### Defect formation energy and maximum shift of a host atom of point defects in crystals that contain gallium

Each of the 10 point defects in crystals that contain gallium in the table has its defect formation energy and maximum shift of a host atom listed, as calculated with PET-OMat-S+D3(BJ) in UPET 0.3.1.

| crystal | crystal structure | defect | defect formation energy (eV) | max. shift of a host atom (Å) |
|---|---|---|---|---|
| GaIn2N3 | P3m1 | In interstitial, cell of 37 atoms | 4.433 | 2.014 |
| AlGa7Se5S3 | P3m1 | Se vacancy (site 1 of 5), cell of 47 atoms | 3.181 | 0.357 |
| Ga3InS4 | P3m1 | Ga vacancy (site 2 of 3), cell of 31 atoms | 3.169 | 0.640 |
| Ga3AsP2 | Cm | P vacancy (site 1 of 4), cell of 23 atoms | 2.919 | 0.524 |
| GaIn3Se3S | P3m1 | Se vacancy (site 1 of 3), cell of 31 atoms | 2.130 | 0.304 |
| GaSe | – | Ga-on-Se antisite, sheet, cell of 36 atoms | 1.959 | 0.253 |
| GaInSbAs | Pmm2 | As interstitial, cell of 33 atoms | 1.776 | 1.279 |
| Ga2AsN | P-4m2 | Ga-on-As antisite, cell of 32 atoms | 0.971 | 0.324 |
| Ga3InTe4 | P3m1 | In-on-Ga antisite (site 2 of 3), cell of 32 atoms | 0.114 | 0.176 |
| Ga2AsP | P-4m2 | P-on-As antisite, cell of 32 atoms | −0.235 | 0.072 |

There is a tendency for the maximum shift of a host atom to be larger in crystals whose defect formation energy is higher. An exception appears with the Se vacancy in AlGa7Se5S3 (defect formation energy 3.181 eV, maximum shift of a host atom 0.357 Å) and the As interstitial in GaInSbAs (defect formation energy 1.776 eV, maximum shift of a host atom 1.279 Å): the crystal with the higher defect formation energy, the Se vacancy in AlGa7Se5S3, has the smaller maximum shift of a host atom. For the defect formation energy, the two ends of the table are the P-on-As antisite in Ga2AsP at −0.235 eV and the In interstitial in GaIn2N3 at 4.433 eV.

Defects are neutral throughout, and each energy is for atoms exchanged with the pure elements.